## Calculated band gaps for crystals of three elements

Below you find the band gaps for 6 crystals of three elements. The numbers are calculated values. We used PBE0@PBE in GPAW. The geometry of each crystal was relaxed earlier, using LDA. Unlike the other columns, the mean atomic mass depends only on the formula.

| crystal | structure | band gap (eV) | mean atomic mass (u) |
|---|---|---|---|
| LuNbO4 | P-4m2 | 4.64 | 55.3 |
| HfSnO4 | Pm | 4.40 | 60.2 |
| Cd8SeS7 | P3m1 | 2.47 | 75.2 |
| In3AsP2 | P6_3mc | 1.77 | 80.2 |
| BaSeS | Cc | 2.60 | 82.8 |
| Cs2ICl | R-3m | 5.96 | 107.0 |

The largest band gap belongs to Cs2ICl (5.96 eV). The smallest band gap belongs to In3AsP2 (1.77 eV). Sort the crystals by the band gap, and the mean atomic mass shows no clear pattern.